We calculated the band gaps of 10 crystals of space group I-4m2. The method was PBE, and the program was GPAW. The results are in the table. The geometries came from an earlier relaxation with PBEsol. We did not calculate the mean atomic mass. We read it off the chemical formula.

```
crystal    band gap (eV)  mean atomic mass (u)
AlIn2Sb3           0.305                 103.7
Al2InSb3           0.825                  89.0
AlIn2As3           0.368                  80.2
SiSn               0.000                  73.4
AlIn2P3            1.405                  58.3
Ga3AsN2            0.000                  52.0
LuTaSi2O8          3.585                  45.0
Al2InP3            1.590                  43.6
CaLiNiP2           0.000                  33.5
Li2CoNiO4          0.000                  24.4
```

The series AlIn2P3 1.405 eV, AlIn2As3 0.368 eV, AlIn2Sb3 0.305 eV replaced one element by the next in its group. Each step lowered the band gap. No clear pattern connected band gap with mean atomic mass among these crystals.